Using GPAW with WC, we computed the maximum gap near the Fermi level and maximum atomic spin moment of 9 point defects in crystals that contain nitrogen. The results are listed in the table. All crystals had first been relaxed with PBE, and these structures were then used for the calculations.

```
crystal     crystal structure                                      defect  max. gap near the Fermi level (eV)  max. spin moment of an atom (μB)
AlGaInN3                 Pmm2  In vacancy (site 2 of 2), cell of 23 atoms                               0.343                              0.25
Al5GaN6                  P31m                   C-doped, cell of 36 atoms                               2.850                              0.18
Al2Ga3InN6                 Cm  Al vacancy (site 1 of 2), cell of 35 atoms                               0.986                              0.24
SiGeN2O                  P2_1                  Sb-doped, cell of 30 atoms                               1.479                              0.18
Ge3N4                    P31c  Ge vacancy (site 2 of 2), cell of 27 atoms                               1.036                              0.33
Si3Ge3N8                   C2                   B-doped, cell of 28 atoms                               2.711                              0.04
Si3N4                  P6_3/m                   C-doped, cell of 28 atoms                               2.430                              0.24
GaN                  wurtzite                Ga vacancy, cell of 35 atoms                               1.068                              0.24
Hf3Si3N8                   R3  N vacancy (next to 3 Si), cell of 27 atoms                               1.163                              0.07
```

The largest maximum gap near the Fermi level in the table was found for C-doped Al5GaN6, at 2.850 eV, while the smallest maximum gap near the Fermi level was that of the In vacancy in AlGaInN3, at 0.343 eV. I found that a larger maximum gap near the Fermi level usually went together with a smaller maximum atomic spin moment. C-doped Si3N4 and the N vacancy in Hf3Si3N8 went against this. With 2.430 eV, C-doped Si3N4 had a larger maximum gap near the Fermi level than the N vacancy in Hf3Si3N8, which had 1.163 eV. Even so, the maximum atomic spin moment of C-doped Si3N4, 0.24 μB, was larger than that of the N vacancy in Hf3Si3N8, 0.07 μB.